Oxygen-doped crystals that contain nitrogen and their change in volume per atom, substitution energy, distance to the site's neighbours and density of states near the Fermi level

For 14 oxygen-doped crystals that contain nitrogen, we calculated the change in volume per atom, substitution energy, distance to the site's neighbours and density of states near the Fermi level with PBE as implemented in VASP.

```
crystal	crystal structure	defect	change in volume (%)	substitution energy (eV)	mean distance to neighbours (Å)	DOS within 0.4 eV of the Fermi level (states/eV per atom)
In3AsPN	P3m1	O-doped, cell of 24 atoms	3.046	-3.040	2.57	0.1
TaWMoN3	P3m1	O-doped, cell of 24 atoms	1.935	-1.298	2.34	0.3
InN	rock salt	O-doped, cell of 32 atoms	1.204	-2.984	2.41	0.1
Hf2TiN3	P2/m	O-doped, cell of 24 atoms	0.374	-1.581	2.32	0.4
HfTi4N5	C2/m	O-doped, cell of 30 atoms	0.320	-1.607	2.27	0.4
TaMoN	P4/nmm	O-doped, cell of 24 atoms	0.301	-0.775	2.28	0.3
Ti2CN	I4_1/amd	O-doped, cell of 32 atoms	0.277	-1.903	2.21	0.3
Hf5C2N3	R-3m	O-doped, cell of 30 atoms	0.221	-1.569	2.38	0.2
AlW2N	P6_3/mmc	O-doped, cell of 32 atoms	0.214	-0.550	2.25	0.6
Ta5NbN3	Cm	O-doped, cell of 27 atoms	0.201	-0.290	2.18	0.4
ScZr3N4	Pm-3m	O-doped, cell of 32 atoms	0.074	-1.683	2.35	0.3
Nb2W3C2N3	P-6m2	O-doped, cell of 40 atoms	0.071	-0.882	2.26	0.3
ZrN	NiAs type	O-doped, cell of 36 atoms	0.044	-1.783	2.34	0.3
Zr6CN3	R3	O-doped, cell of 30 atoms	-0.001	-1.942	2.33	0.5
```

The distance to the site's neighbours mostly decreases as the density of states near the Fermi level increases, so a higher density of states near the Fermi level usually means a smaller distance to the site's neighbours. The tendency does not hold for O-doped Zr6CN3 and O-doped Ti2CN. Although O-doped Zr6CN3 has a higher density of states near the Fermi level, 0.5 states/eV per atom compared with 0.3 states/eV per atom, its distance to the site's neighbours of 2.33 Å is larger than the 2.21 Å of O-doped Ti2CN. Another counterexample is O-doped Hf2TiN3. Although its density of states near the Fermi level (0.4 states/eV per atom) is higher than that of O-doped Nb2W3C2N3 (0.3 states/eV per atom), its distance to the site's neighbours (2.32 Å) is larger than that of O-doped Nb2W3C2N3 (2.26 Å). O-doped In3AsPN shows the largest distance to the site's neighbours, 2.57 Å. At the other end, O-doped Ta5NbN3 has the smallest distance to the site's neighbours, 2.18 Å. Only neutral defects are treated. The energies assume that atoms are exchanged with the pure elements.